Crystals with the zinc-blende structure: longitudinal speed of sound, elastic constant C12 and formation energy

The table lists the longitudinal speed of sound, elastic constant C12 and formation energy of 10 crystals with the zinc-blende structure, calculated with MACE-MPA-0+D3(BJ) in MACE.

```json
[
  {"crystal": "CdTe", "longitudinal speed of sound (km/s)": 3.0, "C12 (GPa)": 35, "formation energy (eV/atom)": -0.356},
  {"crystal": "GaAs", "longitudinal speed of sound (km/s)": 4.8, "C12 (GPa)": 58, "formation energy (eV/atom)": -0.319},
  {"crystal": "SiC", "longitudinal speed of sound (km/s)": 11.6, "C12 (GPa)": 159, "formation energy (eV/atom)": -0.325},
  {"crystal": "InP", "longitudinal speed of sound (km/s)": 4.9, "C12 (GPa)": 61, "formation energy (eV/atom)": -0.177},
  {"crystal": "InSb", "longitudinal speed of sound (km/s)": 3.5, "C12 (GPa)": 39, "formation energy (eV/atom)": -0.040},
  {"crystal": "CdSe", "longitudinal speed of sound (km/s)": 3.3, "C12 (GPa)": 40, "formation energy (eV/atom)": -0.579},
  {"crystal": "ZnO", "longitudinal speed of sound (km/s)": 5.9, "C12 (GPa)": 126, "formation energy (eV/atom)": -1.571},
  {"crystal": "AlN", "longitudinal speed of sound (km/s)": 10.7, "C12 (GPa)": 166, "formation energy (eV/atom)": -1.542},
  {"crystal": "AlAs", "longitudinal speed of sound (km/s)": 6.1, "C12 (GPa)": 77, "formation energy (eV/atom)": -0.426},
  {"crystal": "CdS", "longitudinal speed of sound (km/s)": 3.9, "C12 (GPa)": 54, "formation energy (eV/atom)": -0.681}
]
```

- As a rule, a higher elastic constant C12 goes with a higher longitudinal speed of sound in this table.
- One exception: CdSe has a higher elastic constant C12 than InSb (40 GPa against 39 GPa), while its longitudinal speed of sound is lower (3.3 km/s against 3.5 km/s).
- The elastic constant C12 ranges from 35 GPa for CdTe to 166 GPa for AlN.